We ran PBEsol calculations in VASP 6.6.1 for 10 crystals that contain sodium. The table shows the resulting transverse speed of sound, electronic permittivity, static permittivity and linear thermal expansion coefficient at 300 K.

| crystal | transverse speed of sound (km/s) | electronic relative permittivity | static relative permittivity | linear thermal expansion at 300 K (×10⁻⁶/K) |
|---|---|---|---|---|
| NaF (rock salt) | 3.386 | 1.883 | 5.12 | 31.82 |
| Na4BrCl3 (Pm-3m) | 2.404 | 2.659 | 6.27 | 38.50 |
| Na4IBr3 (Pm-3m) | 1.822 | 3.070 | 7.64 | 41.41 |
| KNa3I4 (Pm-3m) | 1.499 | 3.321 | 8.10 | 46.06 |
| K5Na3S4 (P-43m) | 2.088 | 3.349 | 7.52 | 29.97 |
| KNa3O2 (Pn-3m) | 2.430 | 3.357 | 10.97 | 33.05 |
| KNa7Se4 (P-43m) | 2.175 | 3.916 | 7.66 | 27.01 |
| NaInO2 (R-3m) | 3.210 | 3.916 | 10.38 | 13.97 |
| NaNbO3 (R3c) | 3.436 | 5.418 | 52.52 | 8.85 |
| NaLi5Sb2 (P3m1) | 2.638 | 8.331 | 12.94 | 24.26 |

The linear thermal expansion coefficient at 300 K and the electronic permittivity tend to move in opposite directions. KNa3I4 and NaF go against this tendency. KNa3I4 has the larger linear thermal expansion coefficient at 300 K (46.06 ×10⁻⁶/K against 31.82 ×10⁻⁶/K), but its electronic permittivity is higher (3.321 against 1.883).